Calculations with PET-OMAD-S+D3(BJ), carried out in UPET, provide the transverse speed of sound, mean nearest-neighbour distance and shear modulus of the 15 crystals that contain aluminium listed below.

```
crystal,structure,transverse speed of sound (km/s),mean nearest-neighbour distance (Å),shear modulus (GPa)
AlIn2As3,P3m1,2.3,2.5179,27.4
Al2In4B2Sb3As5,P1,2.2,2.3454,27.7
Al2SbAs,P3m1,2.7,2.5050,29.3
Al2GaIn2As5,R3m,2.4,2.4764,29.9
AlIn2AsP2,P3m1,2.6,2.4677,30.3
Al5Ga2In3As10,Pm,2.6,2.4539,31.3
Al3GaInAs5,Pm,2.7,2.4439,32.9
Al4SbAsP2,Cm,3.1,2.3954,33.5
Al2AsP,P-4m2,3.5,2.3780,38.2
Al4AsP3,Amm2,3.8,2.3584,40.2
Al5AsP4,R3m,3.9,2.3555,40.9
GaAlP2,R3m,3.6,2.3395,43.8
YSc2AlN4,Cm,5.2,2.1414,134.4
YAl4N5,I4/m,5.8,1.9706,154.8
ScAl2GaN4,R-3m,5.8,2.0651,173.6
```

At 173.6 GPa, the shear modulus of ScAl2GaN4 is the highest in this set. That of AlIn2As3, at 27.4 GPa, is the lowest. As a rule, though not without exceptions, the crystals with the higher shear modulus are also those with the higher transverse speed of sound.

The tendency is not followed by AlIn2AsP2 and Al2SbAs. Here AlIn2AsP2 has the higher shear modulus, 30.3 GPa compared with 29.3 GPa, while its transverse speed of sound of 2.6 km/s is lower than the value of 2.7 km/s for Al2SbAs. Averaged over the 3 crystals that contain nitrogen, the shear modulus is 154.3 GPa. For the others, the average is 33.8 GPa.